The table lists surface energy, band gap and mean nearest-neighbour distance for 9 films that contain magnesium, calculated with LDA in CP2K.

```
crystal         crystal structure    film  surface energy (J/m²)  band gap (eV)  mean nearest-neighbour distance (Å)
NaMgSb(001)                P4/nmm   7.6 Å                  0.304          1.210                                3.042
MgTe(10-10)             NiAs type  10.9 Å                  0.604          1.102                                2.929
MgIn(110)                  P4/mmm  11.6 Å                  0.678          0.000                                3.128
Mg3Cd(10-11)             P6_3/mmc   7.4 Å                  0.833          0.000                                2.966
Mg2C(111)            antifluorite  12.5 Å                  0.941          0.965                                2.336
Mg3Zn2O5(010)                Immm   4.2 Å                  1.101          2.216                                2.100
MgSc(110)               CsCl type   7.6 Å                  1.206          0.000                                3.006
MgSnO3(0001)                  R-3  14.1 Å                  1.216          3.033                                1.995
MgZn2CdO4(010)               Amm2  11.8 Å                  2.666          0.000                                1.931
```

- A higher surface energy tends to go with a smaller mean nearest-neighbour distance.
- Compare MgSc(110) with MgTe(10-10). With 1.206 J/m², MgSc(110) has the higher surface energy (against 0.604 J/m²), yet its mean nearest-neighbour distance of 3.006 Å is larger than the 2.929 Å of MgTe(10-10).
- Mean nearest-neighbour distance ranges from 1.931 Å for MgZn2CdO4(010) to 3.128 Å for MgIn(110).